Computed minimum direct gap, ionisation energy and electron affinity across films that contain oxygen

Collected here are the minimum direct gap, ionisation energy and electron affinity of 13 films that contain oxygen, as obtained from r2SCAN calculations in the unnamed plane-wave code.

```
crystal,crystal structure,film,minimum direct gap (eV),ionisation energy (eV),electron affinity (eV)
HfO2(100),Pca2_1,13.2 Å,4.67,7.4,2.7
ThSiO4(110),I4_1/amd,5.0 Å,4.37,7.1,2.7
ScAlMgO4(11-20),R3m,8.2 Å,4.30,5.9,1.6
ZrO2(001),Pnma,4.8 Å,3.87,6.2,2.3
Ca2Ge3O8(110),C2/m,10.3 Å,3.77,6.9,3.1
BiVO4(100),I4_1/amd,7.3 Å,3.44,7.7,4.2
Li2O(001),Pnma,8.7 Å,3.03,3.9,0.9
KAgSiO3(001),C2/c,10.0 Å,2.67,4.1,1.5
CuScO2(11-20),P6_3/mmc,6.4 Å,2.52,4.3,1.8
LuGaO3(001),C2/m,11.9 Å,2.24,6.7,4.4
SrBi2O6(11-20),P-31m,5.6 Å,1.41,7.4,6.0
TiSiO4(100),Cmmm,15.7 Å,1.33,7.8,6.5
MgZnO2(10-10),R-3m,4.3 Å,1.23,4.1,2.9
```

Among these crystals, the highest ionisation energy belongs to TiSiO4(100) (7.8 eV) and the lowest ionisation energy to Li2O(001) (3.9 eV). Where the ionisation energy is higher, the electron affinity is mostly larger too. Against this trend, HfO2(100) has a higher ionisation energy than LuGaO3(001) (7.4 eV and 6.7 eV), but an electron affinity that is smaller, 2.7 eV as opposed to 4.4 eV. In the comparison of ZrO2(001) with MgZnO2(10-10), the tendency is broken once more. Here ZrO2(001) has the higher ionisation energy of the two, at 6.2 eV against 4.1 eV, whereas its electron affinity of 2.3 eV is smaller than the 2.9 eV of MgZnO2(10-10).